Calculations with LDA in GPAW 26.7.0 gave the band gaps of 12 crystals of space group P4/mmm that contain oxygen. The table shows the results. Before these calculations, the structures were relaxed with a different method, r2SCAN. The mean atomic mass is not a calculated result. It follows from the formula.

| crystal | band gap (eV) | mean atomic mass (u) |
|---|---|---|
| Sr2ScNbO6 | 0.7 | 40.9 |
| MgCdO2 | 0.3 | 42.2 |
| BaHfAl2O6 | 2.0 | 46.6 |
| SrTi2PbO6 | 1.9 | 48.7 |
| NaSn2BiO6 | 1.7 | 56.5 |
| Sr3ZrHf2O9 | 3.4 | 57.0 |
| SrZr2PbO6 | 3.0 | 57.3 |
| ScVPb2O6 | 0.0 | 60.6 |
| Sr3Hf2TaO9 | 0.0 | 63.0 |
| BaSrHf2O6 | 3.5 | 67.8 |
| SrHf2PbO6 | 3.1 | 74.8 |
| TaRuPb2O6 | 0.0 | 79.2 |

In the series SrTi2PbO6 1.9 eV, SrZr2PbO6 3.0 eV, SrHf2PbO6 3.1 eV, one element moves down its group. The band gap increases with each step. In this set, the mean atomic mass does not follow the band gap in any clear way. The mean band gap is 2.2 eV for the 7 crystals that contain strontium. It is 0.8 eV for the remaining ones. Calculated with LDA, band gaps tend to be smaller than measured values.